Table of crystals of space group Pmn2_1 that contain sulfur with density and mean nearest-neighbour distance

I computed density and mean nearest-neighbour distance for 13 crystals of space group Pmn2_1 that contain sulfur with MACE-MPA-0+D3(BJ), using MACE. The results are in the table. The mean atomic mass is not computed. I derived it from the formula.

```
crystal    mean atomic mass (u)  density (g/cm³)  mean nearest-neighbour distance (Å)
LiGaS2                    35.20            2.972                                2.248
CdCu2GeS4                 55.05            4.679                                2.292
Li2CdGeS4                 40.90            3.260                                2.299
CdAg2GeS4                 66.13            4.822                                2.342
CdSe4S                    76.73            4.070                                2.369
VReTeS3                   76.82            6.670                                2.410
Mo2SeS3                   61.18            5.554                                2.427
W2Se3S                   106.11            8.759                                2.478
CdHgS2                    94.28            6.089                                2.547
In2SeS                    85.17            5.734                                2.596
Sb4Se5S                   91.40            5.625                                2.653
Sb2SeSI2                 101.39            5.445                                2.760
Bi2S2ICl                 107.40            6.256                                2.778
```

Bi2S2ICl has the largest mean nearest-neighbour distance in the table, 2.778 Å. LiGaS2 has the smallest, 2.248 Å. Crystals with a larger mean nearest-neighbour distance mostly have a higher mean atomic mass too. Compare Sb4Se5S and W2Se3S. The mean nearest-neighbour distance of Sb4Se5S is larger (2.653 Å against 2.478 Å), but its mean atomic mass, 91.40 u, is lower than that of W2Se3S, 106.11 u. Whether each of these crystals can be made is open. Calculations of this kind do not answer it, and some crystals are purely theoretical.